Computed density and volume per atom, crystals of space group R-3m

The table gives density and volume per atom for 7 crystals of space group R-3m, calculated with SevenNet-l3i5 in SevenNet. The column of mean atomic mass needs no calculation, only the formula.

| crystal | mean atomic mass (u) | density (g/cm³) | volume per atom (Å³) |
|---|---|---|---|
| WB2 | 68.49 | 12.3 | 9.28 |
| CrAuO2 | 70.24 | 9.2 | 12.68 |
| BePbS2 | 70.08 | 6.3 | 18.57 |
| RbCd4P3 | 78.50 | 5.0 | 26.25 |
| Mg4Cu3O7 | 28.56 | 5.0 | 9.58 |
| ScIn3Fe2S8 | 54.11 | 4.2 | 21.43 |
| K | 39.10 | 0.9 | 74.99 |

As a rule, though with exceptions, a crystal with a higher density here has a smaller volume per atom. One exception: BePbS2 has a higher density than Mg4Cu3O7, 6.3 g/cm³ against 5.0 g/cm³, but a larger volume per atom, 18.57 Å³ against 9.58 Å³. The atoms of BePbS2 take up more room than those of Mg4Cu3O7, yet BePbS2 is denser. The reason is mass. Its atoms average 70.08 u, against 28.56 u for Mg4Cu3O7, and density is mean atomic mass divided by volume per atom. WB2 has the highest density in the table, at 12.3 g/cm³, and K the lowest, at 0.9 g/cm³.